This table holds calculated bulk modulus, mean nearest-neighbour distance and elastic constant C33 for 12 crystals that contain arsenic. The method is MACE-MPA-0, the program MACE.

| crystal | structure | bulk modulus (GPa) | mean nearest-neighbour distance (Å) | C33 (GPa) |
|---|---|---|---|---|
| CaZn2SbAs | P3m1 | 48.47 | 2.72 | 80 |
| In6SbAs5 | P3m1 | 48.82 | 2.69 | 86 |
| MgHgGe2As4 | I-4 | 52.30 | 2.53 | 59 |
| GaIn2As2P | P3m1 | 58.15 | 2.55 | 111 |
| Ca3BAsO3 | P6_3/mmc | 58.94 | 1.97 | 115 |
| Ga4In4As5P3 | P3m1 | 59.23 | 2.51 | 124 |
| Al2SbAs | P-4m2 | 60.28 | 2.54 | 88 |
| Al5SbAs4 | I-4m2 | 74.22 | 2.50 | 103 |
| Al5SbAs4 | R3m | 74.51 | 2.49 | 133 |
| Al4In3As3P4 | R3m | 75.48 | 2.47 | 138 |
| Ga2AsP | R-3m | 82.56 | 2.58 | 116 |
| AlB2AsP2 | P3m1 | 98.93 | 2.03 | 214 |

A higher elastic constant C33 tends to go with a smaller mean nearest-neighbour distance. Against this tendency, Al5SbAs4 (R3m) has a higher elastic constant C33 than Ca3BAsO3 (133 GPa against 115 GPa) and yet a larger mean nearest-neighbour distance (2.49 Å against 1.97 Å). Such calculations leave open whether all of these crystals can be made. Several exist only on paper.